Listed here are 11 crystals of space group P6_3/mmc that contain germanium with their maximum zone-centre phonon frequency without LO shift, volume per atom and density, all calculated at the PET-OMat-S level using UPET.

```
crystal  max. phonon at Γ, no LO shift (cm⁻¹)  volume per atom (Å³)  density (g/cm³)
SiGe                                   459.19                  21.9             3.81
TaGe                                   284.85                  22.2             9.47
GdCrGe3                                307.94                  18.5             7.67
NiPdGe                                 241.01                  13.8             9.52
YMgGe                                  304.30                  21.8             4.71
YCrGe3                                 323.13                  18.2             6.53
NiRuGe                                 264.96                  13.2             9.73
Be3GeC2                                806.45                   9.0             3.80
Nb2GeC                                 598.19                  14.6             7.70
CrFeGe                                 282.46                  13.1             7.63
NiSiGe                                 285.03                  14.3             6.18
```

The maximum zone-centre phonon frequency without LO shift ranges from 241.01 cm⁻¹ for NiPdGe to 806.45 cm⁻¹ for Be3GeC2. Crystals with a higher maximum zone-centre phonon frequency without LO shift tend to have a lower density. The tendency does not hold for Nb2GeC against YMgGe: the maximum zone-centre phonon frequency without LO shift is higher for Nb2GeC (598.19 cm⁻¹ against 304.30 cm⁻¹), whereas its density is higher (7.70 g/cm³ against 4.71 g/cm³). GdCrGe3 and YMgGe have nearly the same maximum zone-centre phonon frequency without LO shift (307.94 cm⁻¹ and 304.30 cm⁻¹) but clearly different densities (7.67 g/cm³ and 4.71 g/cm³). Of the crystals listed, 3 contain nickel. Their mean maximum zone-centre phonon frequency without LO shift is 263.67 cm⁻¹, compared with 420.81 cm⁻¹ for the rest.